The following table summarises calculated degree of spin polarisation near the Fermi level, net spin moment per atom, density and elastic constant C13 for 8 crystals of space group P4/nmm, obtained with PBEsol in the unnamed code.

```
crystal  degree of spin polarisation (%)  net moment per atom (μB)  density (g/cm³)  C13 (GPa)
LaMnAs                                77                     0.327             7.47       63.2
MnInGe                                10                     0.744             7.96       50.1
LaCrSbO                               31                     0.624             6.85       57.9
NiRuGe                                21                     0.207            10.02      182.2
LaCrPO                                11                     0.524             5.83       68.4
YMnAl                                 39                     0.785             4.79       57.3
MnZnGe                                15                     0.614             7.59       75.2
Gd2BiN                                60                     3.496             9.58       23.9
```

Among all entries, the highest elastic constant C13 is found for NiRuGe and the lowest elastic constant C13 for Gd2BiN, with values of 182.2 GPa and 23.9 GPa respectively. In these crystals, a larger net spin moment per atom generally goes along with a lower elastic constant C13.

The trend does not hold for every pair. For MnZnGe the net spin moment per atom is 0.614 μB, larger than the 0.327 μB of LaMnAs, but the elastic constant C13 of MnZnGe is 75.2 GPa, which is higher than the 63.2 GPa found for LaMnAs. Separating the table into the 3 crystals that contain germanium and the rest gives mean values of the elastic constant C13 of 102.5 GPa and 54.1 GPa respectively.